Each row is one of 9 crystals that contain ruthenium, and the columns give its elastic constant C44 and density as calculated with PET-OMat-S using UPET.

| crystal | C44 (GPa) | density (g/cm³) |
|---|---|---|
| TiV2RuO6 (R3) | 42.2 | 5.394 |
| GaCoCuRu (P4mm) | 115.5 | 9.661 |
| NiRuSi4 (R-3m) | 36.8 | 5.252 |
| La2Pt3Ru3B4 (P6/mmm) | 87.7 | 11.787 |
| Al6Ni3PtRu2 (P4/mmm) | 99.3 | 7.797 |
| Al3NiCuRu (P3m1) | 25.1 | 6.500 |
| VRuN2 (P4/mmm) | 49.0 | 7.936 |
| CoRu4 (P-3m1) | 134.2 | 11.567 |
| CoNiRu2 (P3m1) | 97.2 | 10.594 |

The highest density in the table belongs to La2Pt3Ru3B4 (11.787 g/cm³), the lowest to NiRuSi4 (5.252 g/cm³). Compare the density and elastic constant C44 columns: a higher density tends to go with a higher elastic constant C44. Not every pair follows this. For La2Pt3Ru3B4 and GaCoCuRu the density is 11.787 g/cm³ and 9.661 g/cm³, and the elastic constant C44 is 87.7 GPa and 115.5 GPa, so La2Pt3Ru3B4 has the higher density but the lower elastic constant C44. With 11.787 g/cm³ and 11.567 g/cm³, La2Pt3Ru3B4 and CoRu4 are close in density, yet their elastic constant C44 is quite different, 87.7 GPa and 134.2 GPa. Averaged over the 3 crystals that contain cobalt, the density is 10.607 g/cm³. The remaining crystals average 7.444 g/cm³.